## Log entry: density, minimum direct gap and volume per atom of crystals that contain cadmium

Table of density, minimum direct gap and volume per atom for 11 crystals that contain cadmium. The calculations were done in VASP with RPBE+D3.

```
crystal     structure  density (g/cm³)  minimum direct gap (eV)  volume per atom (Å³)
ZnCdSn2O6          R3            6.670                      1.3                 12.73
Cd3HgTe4        P-43m            6.063                      0.3                 35.89
Cd3HgSe4        P-43m            6.012                      0.3                 29.48
CdTe         wurtzite            5.574                      0.8                 35.75
CdSe         wurtzite            5.430                      0.8                 29.27
Cd3HgS4         P-43m            5.361                      0.8                 25.79
MgZn2CdTe4         Pm            5.085                      1.1                 31.75
MgZn2CdSe4         Pm            4.801                      1.3                 25.22
CdS          wurtzite            4.682                      1.3                 25.62
CdCl2            R-3m            3.866                      3.7                 26.24
MgZn2CdS4          Pm            3.778                      2.1                 21.74
```

The density of ZnCdSn2O6 is highest in the table at 6.670 g/cm³, while that of MgZn2CdS4 is lowest at 3.778 g/cm³. Roughly speaking, density runs against minimum direct gap: a larger minimum direct gap mostly goes with a lower density.

ZnCdSn2O6 and CdSe don't fit this. The minimum direct gap of ZnCdSn2O6 is larger (1.3 eV vs. 0.8 eV), but its density of 6.670 g/cm³ is higher than the 5.430 g/cm³ of CdSe. If we group the 3 crystals that contain magnesium on their own, their density averages 4.555 g/cm³. The others average 5.457 g/cm³. In the series CdS 4.682 g/cm³, CdSe 5.430 g/cm³, CdTe 5.574 g/cm³, one element moves down its group and the density increases at every step.